Crystals of space group Cmc2_1 compared by band gap and effective hole mass

This brief covers 10 crystals of space group Cmc2_1. For each, it gives band gap and effective hole mass. The values come from rev-vdW-DF2 calculations run in VASP.

| crystal | band gap (eV) | hole mass (mₑ) |
|---|---|---|
| Sn4Te3S | 0.3 | 0.263 |
| Ge4Se3S | 0.8 | 0.367 |
| SiP | 1.1 | 0.714 |
| GaInS3 | 1.5 | 0.767 |
| SnO | 1.3 | 0.883 |
| HBr | 4.4 | 1.179 |
| SnPbO2 | 1.5 | 1.389 |
| HCl | 5.6 | 1.566 |
| BrF3 | 2.0 | 1.827 |
| ClF3 | 2.6 | 3.699 |

The band gap and the effective hole mass tend to rise together. Crystals with a larger band gap mostly have a larger effective hole mass. Compare HBr with BrF3. The band gap of HBr is larger, at 4.4 eV against 2.0 eV. The effective hole mass of HBr is smaller, at 1.179 mₑ against 1.827 mₑ. This breaks the trend. A mean effective hole mass of 0.466 mₑ holds for the 3 crystals that contain sulfur. The remaining ones average 1.608 mₑ. The effective hole mass spans from 0.263 mₑ for Sn4Te3S to 3.699 mₑ for ClF3.